## Electron affinity and mean nearest-neighbour distance of single layers

The table lists the electron affinity and mean nearest-neighbour distance of 13 single layers, calculated with PBE+D3(BJ) in VASP 6.6.1.

| crystal | electron affinity (eV) | mean nearest-neighbour distance (Å) |
|---|---|---|
| Ta2Mo2O11 | 5.894 | 1.8142 |
| ZrTiN2Cl2 | 5.462 | 2.2115 |
| VAgP2Se6 | 4.962 | 2.3119 |
| HfS3 | 4.830 | 2.3337 |
| ZrBrN | 4.555 | 2.3472 |
| LiBiCl4 | 4.532 | 2.6383 |
| PtSeS | 4.391 | 2.4295 |
| GeS2 | 4.136 | 2.2469 |
| SbAsTe2Se | 4.098 | 2.8795 |
| WMoS4 | 3.985 | 2.4047 |
| In2Te5 | 3.888 | 2.8272 |
| GaSe | 3.798 | 2.4628 |
| GeS | 3.256 | 2.4130 |

Among the entries, the largest electron affinity belongs to Ta2Mo2O11, at 5.894 eV, and the smallest to GeS, at 3.256 eV. For the majority of entries, a larger electron affinity is accompanied by a smaller mean nearest-neighbour distance. The tendency does not hold for LiBiCl4 relative to WMoS4: with 4.532 eV against 3.985 eV, LiBiCl4 has the larger electron affinity, but its mean nearest-neighbour distance of 2.6383 Å is larger than that of WMoS4, 2.4047 Å. With almost equal electron affinity, 4.136 eV for GeS2 and 4.098 eV for SbAsTe2Se, the two crystals still differ markedly in mean nearest-neighbour distance, at 2.2469 Å and 2.8795 Å.